The table below holds the mean nearest-neighbour distance and elastic constant C33 of 15 crystals of space group P3m1. All values were calculated with PET-MAD-S 1.6 in UPET.

| crystal | mean nearest-neighbour distance (Å) | C33 (GPa) |
|---|---|---|
| Al2Ga3InN6 | 1.9365 | 364.5 |
| Ru3SiGe4 | 2.4158 | 218.9 |
| TiAl2Cu | 2.6521 | 209.6 |
| Ga3AsPN | 2.1737 | 203.4 |
| GeSn3C2 | 2.2592 | 195.0 |
| Si2Ge2SnC | 2.1862 | 190.0 |
| Zn4SeS3 | 2.3471 | 135.8 |
| In6AsP5 | 2.5610 | 117.1 |
| Ga5InSb4As2 | 2.5704 | 108.4 |
| GaIn2SbAs2 | 2.5853 | 101.0 |
| Zn5HgTe4Se2 | 2.5749 | 99.8 |
| Zn2HgTe2Se | 2.6197 | 89.6 |
| Zn2CdTe2Se | 2.5899 | 87.9 |
| Cd2HgTe2S | 2.6997 | 73.0 |
| NaAgBr2 | 2.9223 | 42.7 |

In the table, the largest mean nearest-neighbour distance belongs to NaAgBr2 (2.9223 Å) and the smallest mean nearest-neighbour distance to Al2Ga3InN6 (1.9365 Å). The elastic constant C33 and the mean nearest-neighbour distance tend to move in opposite directions across the table.

An exception is TiAl2Cu: its elastic constant C33 is higher than that of In6AsP5 (209.6 GPa against 117.1 GPa), yet its mean nearest-neighbour distance is larger (2.6521 Å against 2.5610 Å). The comparison of Ru3SiGe4 with Si2Ge2SnC runs counter to the tendency as well: a higher elastic constant C33, 218.9 GPa as opposed to 190.0 GPa, goes with a mean nearest-neighbour distance that is larger, 2.4158 Å as opposed to 2.1862 Å.